Crystals of two elements: calculated band gap and effective hole mass

Table 1 gives calculated values of band gap and effective hole mass for 10 crystals of two elements. The calculations used TASK and were run in GPAW 26.7.0. The geometries used here come from an earlier relaxation with HSE06. The mean atomic mass is included for reference. It is obtained from the formula rather than computed.

| crystal | structure | band gap (eV) | mean atomic mass (u) | hole mass (mₑ) |
|---|---|---|---|---|
| AlN | rock salt | 6.61 | 20.49 | 0.574 |
| MgS | wurtzite | 6.02 | 28.18 | 0.875 |
| SnS2 | I-42d | 3.24 | 60.94 | 0.917 |
| SnO2 | rutile | 2.80 | 50.24 | 1.545 |
| GeSe2 | I-42d | 2.61 | 76.86 | 0.644 |
| SnSe2 | I-42d | 2.55 | 92.22 | 0.726 |
| InP | zinc blende | 1.77 | 72.90 | 0.214 |
| HfSe2 | P4_2/nmc | 1.24 | 112.14 | 0.372 |
| Cu3P | ReO3 type | 0.92 | 55.40 | 0.865 |
| GeTe | R3m | 0.79 | 100.11 | 1.497 |

Within this table, the effective hole mass and the mean atomic mass show no evident correlation. Across the table, the effective hole mass is largest for SnO2 and smallest for InP. The two values are 1.545 mₑ and 0.214 mₑ.